# Summary of distance to the site's neighbours and maximum gap near the Fermi level across point defects in crystals that contain fluorine

You'll find 11 point defects in crystals that contain fluorine listed below together with their distance to the site's neighbours and maximum gap near the Fermi level, each calculated with PBEsol using Quantum ESPRESSO.

| crystal | crystal structure | defect | mean distance to neighbours (Å) | max. gap near the Fermi level (eV) |
|---|---|---|---|---|
| PbClF | P4/nmm | I-doped, cell of 24 atoms | 3.393 | 2.87 |
| Cs4IClF2 | P4/m | Te-doped, cell of 32 atoms | 3.773 | 2.72 |
| NaLi2F3 | P2_1/m | Mg-doped, cell of 24 atoms | 2.006 | 6.32 |
| ZrVF6 | Fm-3m | La-doped, cell of 32 atoms | 2.243 | 0.98 |
| BaCdSbF | P4/nmm | 25% Si | 2.723 | 0.22 |
| NaAsF6 | R-3 | Li-doped, cell of 32 atoms | 2.162 | 5.00 |
| Cs2ClF | R-3m | Ba-doped, −1.2% biaxial strain in the (0001) plane, cell of 28 atoms | 2.845 | 4.90 |
| Li2MnF5 | C2/c | Pt-doped, cell of 32 atoms | 1.976 | 0.96 |
| AlF3 | ReO3 type | 11.1% Zn | 1.934 | 7.04 |
| NaF | rock salt | K-doped, cell of 32 atoms | 2.477 | 6.05 |
| NaCoF4 | Cmmm | 6.25% O | 1.607 | 0.54 |

Te-doped Cs4IClF2 has the largest distance to the site's neighbours in the table, at 3.773 Å, and NaCoF4 with 6.25% O the smallest, at 1.607 Å. There is no obvious link between the maximum gap near the Fermi level and the distance to the site's neighbours here.